Point defects in crystals that contain antimony: density of states near the Fermi level and defect formation energy

Here are 10 point defects in crystals that contain antimony, each with its density of states near the Fermi level and defect formation energy as calculated by r2SCAN. The calculations were run in VASP 6.6.1.

<table>
<tr><th>crystal</th><th>crystal structure</th><th>defect</th><th>DOS within 0.4 eV of the Fermi level (states/eV per atom)</th><th>defect formation energy (eV)</th></tr>
<tr><td>La5Sb3</td><td>P6_3/mcm</td><td>Sb vacancy, cell of 31 atoms</td><td>1.018</td><td>4.4</td></tr>
<tr><td>Mg14AgSb</td><td>P-6m2</td><td>Mg vacancy (next to 10 Mg and 2 Sb), cell of 31 atoms</td><td>0.387</td><td>0.6</td></tr>
<tr><td>In2Au2BiSb</td><td>P-4m2</td><td>In vacancy (site 2 of 2), cell of 23 atoms</td><td>0.408</td><td>1.0</td></tr>
<tr><td>Nb6BiSb</td><td>Pm-3</td><td>Nb-on-Sb antisite, cell of 32 atoms</td><td>0.648</td><td>1.5</td></tr>
<tr><td>Ga2InBi2Sb</td><td>P3m1</td><td>Bi-on-In antisite, cell of 24 atoms</td><td>0.140</td><td>1.4</td></tr>
<tr><td>Zr2Sb</td><td>I4/mmm</td><td>Zr vacancy (5-fold site), cell of 29 atoms</td><td>0.681</td><td>2.1</td></tr>
<tr><td>GaAlSb2</td><td>C2/m</td><td>H interstitial, cell of 33 atoms</td><td>0.354</td><td>0.6</td></tr>
<tr><td>La2CdNiSb4</td><td>P-4m2</td><td>Ni-on-Cd antisite, cell of 32 atoms</td><td>0.553</td><td>0.0</td></tr>
<tr><td>SrCd2Sb2</td><td>P-3m1</td><td>Sb vacancy, cell of 29 atoms</td><td>0.119</td><td>2.5</td></tr>
<tr><td>CaGa2Sb2</td><td>R-3m</td><td>Ga vacancy, cell of 34 atoms</td><td>0.196</td><td>1.8</td></tr>
</table>

The highest defect formation energy belongs to the Sb vacancy in La5Sb3 (4.4 eV), while the Ni-on-Cd antisite in La2CdNiSb4 has the lowest (0.0 eV). Among these crystals, no consistent link between the defect formation energy and the density of states near the Fermi level stands out. The defects considered here are neutral, and their energies refer to atoms exchanged with the pure elements.